**Computed mean nearest-neighbour distance and lattice parameter c, crystals of space group Cmm2 that contain selenium**

I used MACE with MACE-MPA-0+D3(BJ) to calculate the mean nearest-neighbour distance and lattice parameter c of the 6 crystals of space group Cmm2 that contain selenium in this table.

| crystal | mean nearest-neighbour distance (Å) | c (Å) |
|---|---|---|
| VCu3Se2S2 | 2.274 | 5.39 |
| NbCu3Se2S2 | 2.352 | 5.50 |
| BeCd3Se2S2 | 2.318 | 5.74 |
| ZnCd3Se2S2 | 2.458 | 5.90 |
| MgCd3Se2S2 | 2.520 | 5.96 |
| ZnCd3Te2Se2 | 2.603 | 6.23 |

ZnCd3Te2Se2 has the largest lattice parameter c in the table, 6.23 Å, and VCu3Se2S2 has the smallest lattice parameter c, 5.39 Å. On the whole, the mean nearest-neighbour distance is larger where the lattice parameter c is larger. BeCd3Se2S2 and NbCu3Se2S2 go against this. BeCd3Se2S2 has the larger lattice parameter c of the two, 5.74 Å compared with 5.50 Å, but its mean nearest-neighbour distance, 2.318 Å, is smaller than the 2.352 Å of NbCu3Se2S2. Calculations of this kind leave open whether all these crystals can be made. Some of them exist only on paper.